### Values of work function and density of states near the Fermi level in films with (001) faces

Below you will find 18 films with (001) faces, each with its work function and density of states near the Fermi level as calculated in VASP with optB86b-vdW. The crystal structures themselves had been relaxed beforehand with a different method, PBEsol.

| crystal | crystal structure | film | work function (eV) | DOS within 0.2 eV of the Fermi level (states/eV per atom) |
|---|---|---|---|---|
| Ir(001) | fcc | 3.8 Å | 5.9 | 1.821 |
| ZrHfAg(001) | – | 12 Å, Hf at the surface | 4.0 | 1.552 |
| Zr2Ag(001) | – | 12 Å, Zr at the surface | 3.9 | 1.357 |
| VNi2(001) | Immm | 11.3 Å | 5.1 | 1.200 |
| Nb2W(001) | Fmmm | 20.6 Å | 4.7 | 0.887 |
| TiAl(001) | C2/m | 17.3 Å | 4.0 | 0.818 |
| MoSi(001) | P2_13 | 7.3 Å | 4.4 | 0.753 |
| WMo2(001) | Fmmm | 20.0 Å | 4.7 | 0.729 |
| Ti2N(001) | I4_1/amd | 6.6 Å | 3.7 | 0.688 |
| YSe(001) | rock salt | 17.1 Å | 2.8 | 0.466 |
| AuSn4(001) | – | 10 Å, Sn at the surface | 4.5 | 0.460 |
| Ag4Au3Sn8(001) | – | 10 Å, Ag at the surface | 4.4 | 0.458 |
| Al4NiCu(001) | – | 13 Å, Ni at the surface | 4.5 | 0.426 |
| PtBi2(001) | Pa-3 | 13.4 Å | 4.2 | 0.395 |
| Zr2HfN3(001) | Immm | 19.3 Å | 3.2 | 0.395 |
| NiSi(001) | – | 11 Å, Ni at the surface | 4.6 | 0.378 |
| Al2Cu(001) | – | 13 Å, Cu at the surface | 4.3 | 0.367 |
| CuAg(001) | – | 9 Å, Ag at the surface | 4.7 | 0.284 |

The work function ranges from 2.8 eV for YSe(001) up to 5.9 eV for Ir(001). I could not find any clear connection between the work function and the density of states near the Fermi level in these crystals.